We consider 10 crystals of space group P3m1. Their elastic constant C11, longitudinal speed of sound and elastic constant C12, given in the table, are results of PET-OMat-S calculations carried out in UPET 0.3.1.

<table>
<tr><th>crystal</th><th>C11 (GPa)</th><th>longitudinal speed of sound (km/s)</th><th>C12 (GPa)</th></tr>
<tr><td>Ti2Mo2CN3</td><td>473.68</td><td>8.52</td><td>144.44</td></tr>
<tr><td>TaNbCrN3</td><td>432.04</td><td>6.36</td><td>183.44</td></tr>
<tr><td>HfNbAlN3</td><td>399.03</td><td>6.87</td><td>173.24</td></tr>
<tr><td>Co2NiPt</td><td>364.38</td><td>5.13</td><td>152.45</td></tr>
<tr><td>AlIn2N3</td><td>233.69</td><td>6.20</td><td>86.76</td></tr>
<tr><td>Si3GeC2</td><td>210.17</td><td>7.33</td><td>75.86</td></tr>
<tr><td>MgCd2CuS4</td><td>78.03</td><td>4.42</td><td>46.71</td></tr>
<tr><td>MnCuSe2</td><td>76.04</td><td>3.67</td><td>54.83</td></tr>
<tr><td>In3Sb2P</td><td>72.79</td><td>3.64</td><td>28.70</td></tr>
<tr><td>GaTlBi2</td><td>47.37</td><td>2.51</td><td>22.75</td></tr>
</table>

The elastic constant C11 ranges from 47.37 GPa for GaTlBi2 to 473.68 GPa for Ti2Mo2CN3. A higher elastic constant C11 is generally accompanied by a higher elastic constant C12 in this table. Consider, as a counterexample, Ti2Mo2CN3 and HfNbAlN3. The elastic constant C11 is 473.68 GPa for Ti2Mo2CN3 and 399.03 GPa for HfNbAlN3, whereas the elastic constant C12 is 144.44 GPa and 173.24 GPa, so the elastic constant C12 of Ti2Mo2CN3 is lower despite its higher elastic constant C11. Averaged over the 4 crystals that contain nitrogen, the elastic constant C11 is 384.61 GPa. For the remaining crystals the mean is 141.46 GPa.